**Table of change in volume per atom, substitution energy and distance to the site's neighbours, point defects in crystals that contain hafnium**

Calculated values of change in volume per atom, substitution energy and distance to the site's neighbours follow for 15 point defects in crystals that contain hafnium. Method: SevenNet-l3i5+D3(BJ). Program: SevenNet 0.13.0.

<table>
<tr><th>crystal</th><th>crystal structure</th><th>defect</th><th>change in volume (%)</th><th>substitution energy (eV)</th><th>mean distance to neighbours (Å)</th></tr>
<tr><td>Zr3HfO8</td><td>Amm2</td><td>Nb-doped, cell of 24 atoms</td><td>-0.8</td><td>3.2</td><td>1.947</td></tr>
<tr><td>Ba2HfPbO6</td><td>P4/mmm</td><td>F-doped, cell of 40 atoms</td><td>1.2</td><td>-1.6</td><td>2.297</td></tr>
<tr><td>Sr2HfSnO6</td><td>I4/m</td><td>Sb-doped, cell of 40 atoms</td><td>0.1</td><td>1.5</td><td>2.030</td></tr>
<tr><td>Hf2Se3S</td><td>P3m1</td><td>Br-doped, cell of 24 atoms</td><td>1.4</td><td>0.1</td><td>2.780</td></tr>
<tr><td>ZrHfSeS3</td><td>P3m1</td><td>P-doped, cell of 24 atoms</td><td>-1.1</td><td>1.7</td><td>2.549</td></tr>
<tr><td>ZrHf3Se8</td><td>P-3m1</td><td>P-doped, cell of 36 atoms</td><td>-0.6</td><td>1.6</td><td>2.537</td></tr>
<tr><td>BaSr2Hf3O9</td><td>P4/mmm</td><td>F-doped, cell of 30 atoms</td><td>1.0</td><td>0.6</td><td>2.268</td></tr>
<tr><td>HfTi3O8</td><td>Cm</td><td>Bi-doped, cell of 36 atoms</td><td>3.9</td><td>6.6</td><td>2.214</td></tr>
<tr><td>HfSnSe4</td><td>P-3m1</td><td>V-doped, cell of 24 atoms</td><td>-3.4</td><td>-0.6</td><td>2.533</td></tr>
<tr><td>HfSiO4</td><td>I4_1/amd</td><td>Zr-doped, cell of 36 atoms</td><td>0.5</td><td>0.7</td><td>2.209</td></tr>
<tr><td>Zr2Hf3Se7S3</td><td>P3m1</td><td>Br-doped, cell of 45 atoms</td><td>0.8</td><td>0.0</td><td>2.817</td></tr>
<tr><td>Sr2ZrHfO6</td><td>I4/m</td><td>F-doped, cell of 30 atoms</td><td>1.2</td><td>0.8</td><td>2.242</td></tr>
<tr><td>ZrHfGe2O8</td><td>I-4m2</td><td>Al-doped, cell of 36 atoms</td><td>-0.1</td><td>-1.4</td><td>1.761</td></tr>
<tr><td>HfTiS4</td><td>P3m1</td><td>V-doped, cell of 24 atoms</td><td>-0.9</td><td>1.8</td><td>2.415</td></tr>
<tr><td>HfSnSeS3</td><td>P3m1</td><td>As-doped, cell of 24 atoms</td><td>-0.2</td><td>2.4</td><td>2.673</td></tr>
</table>

Bi-doped HfTi3O8 has the largest change in volume per atom in the table, at 3.9 %. V-doped HfSnSe4 has the smallest, at -3.4 %. The change in volume per atom does not follow the substitution energy in any clear way in this set. For crystals that contain tin (3 of them), the average change in volume per atom is -1.2 %. For the others it is 0.5 %.